Calculated lattice parameter b and lattice parameter c of crystals of space group Pmmm that contain gallium

Using PBE in GPAW 26.7.0, we obtain the lattice parameter b and lattice parameter c of 8 crystals of space group Pmmm that contain gallium. The table below lists the results. The mean atomic mass is given by the formula and is not a calculated result.

```
crystal   mean atomic mass (u)  b (Å)  c (Å)
BaMgGa4                     73  4.557   7.51
BaCaGa4                     76  4.849   7.60
BaSrGa4                     84  4.996   7.67
HfVGa4                      85  4.061   8.65
HfCrGa4                     85  4.205   8.15
Al3GaAu2                    91  4.040   7.91
HfNbGa4                     92  4.068   8.76
HfTaGa4                    106  4.054   8.87
```

The lattice parameter b ranges from 4.040 Å for Al3GaAu2 to 4.996 Å for BaSrGa4. On the whole, the lattice parameter b falls as the mean atomic mass rises, with some exceptions. Compared with BaMgGa4, BaSrGa4 has a higher mean atomic mass, 84 u against 73 u, but a lattice parameter b that is larger, 4.996 Å against 4.557 Å.